For 13 crystals that contain chlorine I computed band gap and formation energy at the r2SCAN level in VASP. The table gives the values. The results do not establish that all of these crystals can be made. Some of them are only known on paper.

\begin{tabular}{lrrr}
\hline
crystal & structure & band gap (eV) & formation energy (eV/atom) \\
\hline
Cs2AgAuBr2Cl4 & Fmmm & 0.6 & -1.2755 \\
Li3ScCl4F2 & I4/mmm & 4.6 & -2.5796 \\
RbKNaInCl6 & F-43m & 3.8 & -1.8953 \\
SrCaAsCl & Pmmm & 0.5 & -1.8639 \\
Cs2AuPCl6 & P4/mmm & 0.0 & -1.1923 \\
TaCl4 & P4/mcc & 0.0 & -1.4292 \\
CsRbPtCl6 & F-43m & 2.2 & -1.4887 \\
Na2ScTlCl6 & P4/mmm & 0.0 & -1.7034 \\
NaAuCl2 & P4/mmm & 0.0 & -0.9968 \\
KNaCl2 & Cmcm & 4.0 & -1.9758 \\
Cs4Bi3Cl3 & Cm & 0.0 & -1.2010 \\
Cs6S2ICl & P-6m2 & 2.2 & -1.4107 \\
CsRb3Pt2Cl12 & P-4m2 & 2.1 & -1.4828 \\
\hline
\end{tabular}

The largest value of formation energy in this set, −0.9968 eV/atom, is that of NaAuCl2. The smallest, −2.5796 eV/atom, is that of Li3ScCl4F2. The band gap and the formation energy tend to move in opposite directions: a larger band gap usually comes with a lower formation energy. An exception is Cs2AgAuBr2Cl4: its band gap (0.6 eV) is larger than that of Na2ScTlCl6 (0.0 eV), yet its formation energy (−1.2755 eV/atom) is higher than that of Na2ScTlCl6 (−1.7034 eV/atom).